# Calculated formation energies of crystals with the cubic Laves structure

This table gives formation energies for 8 crystals with the cubic Laves structure. The values are not measured. They were calculated with PBEsol, using SIESTA. The mean atomic mass in the table is not a result of the calculations. It follows directly from the chemical formula.

\begin{tabular}{lrr}
\hline
crystal & formation energy (eV/atom) & mean atomic mass (u) \\
\hline
KZn2 & 0.227 & 56.62 \\
ZrV2 & 0.042 & 64.37 \\
LaPt2 & -1.056 & 176.36 \\
Au2Ge & 0.242 & 155.52 \\
NbCo2 & -0.210 & 70.26 \\
KPb2 & -0.194 & 151.17 \\
Zn2Ge & 0.106 & 67.80 \\
LaAl2 & -0.490 & 64.29 \\
\hline
\end{tabular}

Of all crystals in the table, Au2Ge has the highest formation energy and LaPt2 the lowest. In this table, the formation energy and the mean atomic mass show no clear relation.